**Results for hafnium interstitials: maximum shift of a host atom and defect formation energy**

Calculated maximum shift of a host atom and defect formation energy are given for 10 hafnium interstitials. The calculations used PBE+D3(BJ) and were run in VASP 6.6.1.

| crystal | crystal structure | defect | max. shift of a host atom (Å) | defect formation energy (eV) |
|---|---|---|---|---|
| HfO2 | CdI2 type | Hf interstitial, cell of 28 atoms | 2.1 | 10.816 |
| HfSeS | P2/m | Hf interstitial, cell of 25 atoms | 0.1 | -0.995 |
| HfPtSe3S | P3m1 | Hf interstitial, cell of 25 atoms | 2.7 | -1.088 |
| Hf2TeSe2S | P3m1 | Hf interstitial, +1.2% biaxial strain in the (0001) plane, cell of 25 atoms | 2.7 | -1.138 |
| ZrHf2Se2S4 | C2/m | Hf interstitial, cell of 28 atoms | 0.2 | -1.583 |
| HfTiSe4 | P-3m1 | Hf interstitial, cell of 25 atoms | 0.2 | -1.819 |
| Hf2Pt2SeS7 | Cm | Hf interstitial, cell of 25 atoms | 1.8 | -2.129 |
| ZrHfSnS6 | P3m1 | Hf interstitial, cell of 37 atoms | 2.8 | -2.267 |
| HfTiS4 | P-3m1 | Hf interstitial, cell of 25 atoms | 0.2 | -2.731 |
| HfSnSe2S2 | Pm | Hf interstitial, cell of 25 atoms | 0.4 | -3.065 |

The largest maximum shift of a host atom in the table belongs to the Hf interstitial in ZrHfSnS6 (2.8 Å), the smallest to the Hf interstitial in HfSeS (0.1 Å). No clear dependence of the defect formation energy on the maximum shift of a host atom can be read from the table.

The defects carry no charge, and the atoms added or removed are exchanged with the pure elements.